## Calculated density and volume per atom for crystals that contain tungsten

The density and volume per atom in the following table were computed in SIESTA with PBEsol+U, for 7 crystals that contain tungsten. The mean atomic mass column does not come from the calculations but from the chemical formula.

\begin{tabular}{lrrr}
\hline
crystal & density (g/cm³) & volume per atom (Å³) & mean atomic mass (u) \\
\hline
WSnO5 (I4mm) & 4.8 & 18.89 & 54.6 \\
Sr2NiWO6 (I4/m) & 7.0 & 12.23 & 51.4 \\
Ba2NiWO6 (Fm-3m) & 7.8 & 13.00 & 61.3 \\
MgWO4 (Cmcm) & 5.6 & 13.33 & 45.4 \\
TiWO5 (I4mm) & 4.2 & 17.48 & 44.5 \\
ZrWO5 (I4mm) & 4.3 & 19.42 & 50.7 \\
Ba2ZnWO6 (Fm-3m) & 7.8 & 13.26 & 62.0 \\
\hline
\end{tabular}

- On the whole, the density tends to be lower where the volume per atom is larger.
- Compare Ba2ZnWO6 and Sr2NiWO6: the volume per atom is larger for Ba2ZnWO6 (13.26 Å³, against 12.23 Å³), but the density is higher (7.8 g/cm³, against 7.0 g/cm³).
- With an average atomic mass of 62.0 u against 51.4 u for Sr2NiWO6, the atoms of Ba2ZnWO6 are heavier, and that is why Ba2ZnWO6 is the denser crystal even though each atom has more room.
- Compare MgWO4 and Ba2ZnWO6. Their volumes per atom are 13.33 Å³ and 13.26 Å³, nearly equal, but their densities are 5.6 g/cm³ and 7.8 g/cm³.
- The smallest volume per atom belongs to Sr2NiWO6, at 12.23 Å³. The largest belongs to ZrWO5, at 19.42 Å³.